### Volume per atom, net spin moment per atom and band gap on the k-point mesh for a set of crystals of space group C2/m

For 9 crystals of space group C2/m, the table gives the volume per atom, net spin moment per atom and band gap on the k-point mesh. These are calculated values, obtained with PBE+U in VASP. Zero stands for any gap under 0.1 eV. Unlike the other columns, the mean atomic mass comes from the formula alone and needs no calculation.

\begin{tabular}{lrrrr}
\hline
crystal & volume per atom (Å³) & mean atomic mass (u) & net moment per atom (μB) & gap on the k-point mesh (eV) \\
\hline
FePbPO5 & 13.13 & 47 & 0.000 & 1.95 \\
Cs2V6O13 & 13.69 & 37 & 0.000 & 1.53 \\
V4Mn3CdO12 & 10.72 & 34 & 0.250 & 0.65 \\
Sr2MnSeO6 & 12.43 & 41 & 0.000 & 0.57 \\
V2Mn9CrO16 & 12.01 & 32 & 0.464 & 0.39 \\
Co2IrMoO8 & 12.66 & 45 & 0.167 & 0.25 \\
CrReO4 & 10.75 & 50 & 0.470 & 0.00 \\
Gd6Rh4Te15 & 28.41 & 131 & 1.714 & 0.00 \\
V3Cu2MoO8 & 11.46 & 36 & 0.071 & 0.00 \\
\hline
\end{tabular}

Looking down the table, you will see that a smaller band gap on the k-point mesh mostly comes with a larger net spin moment per atom, although not in every case. V2Mn9CrO16 runs against this trend. Its net spin moment per atom is larger than that of V3Cu2MoO8 (0.464 μB against 0.071 μB), yet its band gap on the k-point mesh is larger (0.39 eV against 0.00 eV).